The table lists the density of states near the Fermi level, substitution energy and distance to the site's neighbours of 8 iodine-doped crystals, calculated with r2SCAN+rVV10 in the unnamed plane-wave code.

| crystal | crystal structure | defect | DOS within 0.4 eV of the Fermi level (states/eV per atom) | substitution energy (eV) | mean distance to neighbours (Å) |
|---|---|---|---|---|---|
| Ge3Bi2Te6 | R3m | I-doped, cell of 33 atoms | 0.317 | 0.2 | 3.413 |
| InGe2SbTe5 | P3m1 | I-doped, cell of 36 atoms | 0.281 | -0.1 | 3.284 |
| Bi3Se4 | R-3m | I-doped, cell of 28 atoms | 0.411 | 0.9 | 3.273 |
| Zr3TiTe7Se | P3m1 | I-doped, cell of 36 atoms | 0.410 | -0.5 | 2.999 |
| Pd2Te2SeS | P3m1 | I-doped, cell of 36 atoms | 0.430 | 0.2 | 2.857 |
| V2Se | P4/nmm | I-doped, cell of 24 atoms | 0.776 | 1.6 | 2.813 |
| NbW3Se8 | P-6m2 | I-doped, cell of 36 atoms | 0.274 | 1.7 | 2.804 |
| TaWMo2S8 | Pmm2 | I-doped, cell of 24 atoms | 0.241 | 1.6 | 2.755 |

As the substitution energy rises, the distance to the site's neighbours mostly drops, though not in every case. Compare I-doped Ge3Bi2Te6 and I-doped Zr3TiTe7Se: I-doped Ge3Bi2Te6 has the higher substitution energy, 0.2 eV against -0.5 eV, yet its distance to the site's neighbours of 3.413 Å is larger than the 2.999 Å found for I-doped Zr3TiTe7Se. The defects are neutral, and their energies are for atoms exchanged with the pure elements.